This table holds calculated values of the density, minimum optical phonon frequency, minimum direct gap and volume per atom for 7 crystals that contain tin. All calculations used PBEsol and were run in VASP.

```
crystal     structure  density (g/cm³)  min. optical phonon at Γ (cm⁻¹)  minimum direct gap (eV)  volume per atom (Å³)
SnClF          P4/nmm              5.1                              −44                      2.7                  19.0
BaSrHfSnO6     P4/mmm              7.4                               49                      2.2                  13.9
SrSn2PbO6      P4/mmm              7.7                              −90                      2.3                  13.5
NaSn2BiO6      P4/mmm              7.1                             −148                      2.8                  13.1
Ce2SnO6         P-3m1              7.3                               98                      1.7                  12.5
HfSnO4         I4_1/a              8.9                              −57                      3.1                  11.2
SnSiO4         I4_1/a              6.0                              157                      2.1                   9.8
```

In most cases, the crystal with the higher minimum optical phonon frequency has the smaller minimum direct gap. An example that does not fit is SnClF, whose minimum optical phonon frequency (−44 cm⁻¹) is higher than that of SrSn2PbO6 (−90 cm⁻¹), although its minimum direct gap (2.7 eV) is larger than that of SrSn2PbO6 (2.3 eV). The minimum optical phonon frequency ranges from −148 cm⁻¹ for NaSn2BiO6 to 157 cm⁻¹ for SnSiO4.

When checking the phonon table, keep in mind that imaginary frequencies are printed with a minus sign. Finding one shows that the structure is not stable in this form.